**Calculated shear modulus, Debye temperature and volume per atom for crystals of the Cu3Au type**

The table summarizes the shear modulus, Debye temperature and volume per atom computed for 14 crystals of the Cu3Au type, using the MACE-MPA-0 method as implemented in MACE 0.3.16.

| crystal | shear modulus (GPa) | elastic Debye temperature (K) | volume per atom (Å³) |
|---|---|---|---|
| CaIn3 | 18 | 192.0 | 26.45 |
| PdPt3 | 58 | 237.7 | 15.54 |
| YIn3 | 32 | 238.3 | 25.13 |
| GaPt3 | 64 | 256.0 | 15.33 |
| AgPd3 | 43 | 261.8 | 15.98 |
| NiW3 | 74 | 285.0 | 14.61 |
| PtIr3 | 173 | 381.5 | 14.58 |
| PdIr3 | 156 | 385.4 | 14.51 |
| TiZn3 | 63 | 409.7 | 15.17 |
| Ni3Cu | 81 | 450.2 | 11.19 |
| Ru3W | 181 | 488.9 | 14.58 |
| VRh3 | 147 | 509.6 | 13.93 |
| TiNi3 | 97 | 511.1 | 11.76 |
| Co3Mo | 123 | 517.5 | 11.52 |

With 517.5 K, the Debye temperature of Co3Mo is the highest in the set. The lowest Debye temperature, 192.0 K, is calculated for CaIn3. Crystals with a higher Debye temperature tend to show a smaller volume per atom. This tendency is not followed by TiZn3 and PtIr3. Although the Debye temperature of TiZn3 is higher (409.7 K against 381.5 K), its volume per atom of 15.17 Å³ is larger than the 14.58 Å³ of PtIr3.